# Calculated values of net spin moment per atom, degree of spin polarisation near the Fermi level and density of states near the Fermi level across crystals that contain cobalt

Below we give the net spin moment per atom, degree of spin polarisation near the Fermi level and density of states near the Fermi level for 9 crystals that contain cobalt, as calculated with PBE in GPAW. All calculations use structures that we first relax with PBEsol. Unlike the other columns, the mean atomic mass is not a calculated result. It follows from the formula alone.

| crystal | structure | net moment per atom (μB) | degree of spin polarisation (%) | DOS within 0.2 eV of the Fermi level (states/eV per atom) | mean atomic mass (u) |
|---|---|---|---|---|---|
| YCo5 | P6/mmm | 1.2 | 77.24 | 1.52 | 63.9 |
| AlCo4W | F-43m | 0.2 | 12.34 | 1.32 | 74.4 |
| Co5NiRu2 | P4/mmm | 0.8 | 28.36 | 1.32 | 69.4 |
| CoRh | P3m1 | 0.9 | 9.14 | 1.26 | 80.9 |
| CoRu3 | Pmm2 | 0.1 | 1.99 | 1.01 | 90.5 |
| Fe3CoNi3 | Cm | 1.6 | 57.85 | 0.97 | 57.5 |
| Hf5Co4Ni | P4/mmm | 0.3 | 4.62 | 0.88 | 118.7 |
| Mn2CoIrGe2 | P-6m2 | 1.0 | 3.00 | 0.70 | 84.4 |
| CoCu2GeS4 | I-42m | 0.3 | 46.94 | 0.43 | 48.4 |

The degree of spin polarisation near the Fermi level ranges from 1.99 % for CoRu3 to 77.24 % for YCo5. A higher degree of spin polarisation near the Fermi level mostly goes with a lower mean atomic mass in this set. One exception is YCo5: its degree of spin polarisation near the Fermi level is higher than that of CoCu2GeS4 (77.24 % against 46.94 %), yet its mean atomic mass is higher (63.9 u against 48.4 u).